### Calculated outward shift of the neighbours and maximum atomic spin moment of point defects in crystals that contain chromium

We calculated the outward shift of the neighbours and maximum atomic spin moment of 8 point defects in crystals that contain chromium with PBEsol, using Quantum ESPRESSO, and the results are listed below.

```
crystal,crystal structure,defect,mean outward shift of neighbours (Å),max. spin moment of an atom (μB)
Cr2O3,R-3c,"Cr vacancy, cell of 39 atoms",0.098,2.2
CsRbKCrF6,F-43m,"Cs-on-Rb antisite, cell of 40 atoms",0.034,2.3
Cr3Ge,Pm-3n,"Cr vacancy, cell of 31 atoms",-0.018,0.6
Cr2CoO4,spinel,"Co vacancy, cell of 27 atoms",0.104,2.3
CrCuS2,R3m,"S-on-Cu antisite, cell of 28 atoms",0.139,2.5
CrFeO3,R-3,"Fe vacancy, cell of 39 atoms",0.126,3.4
Li4CrMoO8,Amm2,"Cr-on-Li antisite (site 2 of 3), cell of 28 atoms",-0.112,2.1
CrAlFe2,Heusler,"Cr vacancy, cell of 31 atoms",0.065,0.0
```

Among these crystals, the Fe vacancy in CrFeO3 has the largest maximum atomic spin moment (3.4 μB) and the Cr vacancy in CrAlFe2 the smallest (0.0 μB). On the whole, a larger outward shift of the neighbours goes with a larger maximum atomic spin moment in this table. Expect some exceptions.

Not every pair follows this. For the Cr vacancy in CrAlFe2 the outward shift of the neighbours is 0.065 Å and the maximum atomic spin moment is 0.0 μB. For the Cr-on-Li antisite in Li4CrMoO8 they are -0.112 Å and 2.1 μB. So the larger outward shift of the neighbours here comes with the smaller maximum atomic spin moment. Crystals that contain oxygen (4 of them) have a mean maximum atomic spin moment of 2.5 μB, whereas the other crystals average 1.3 μB.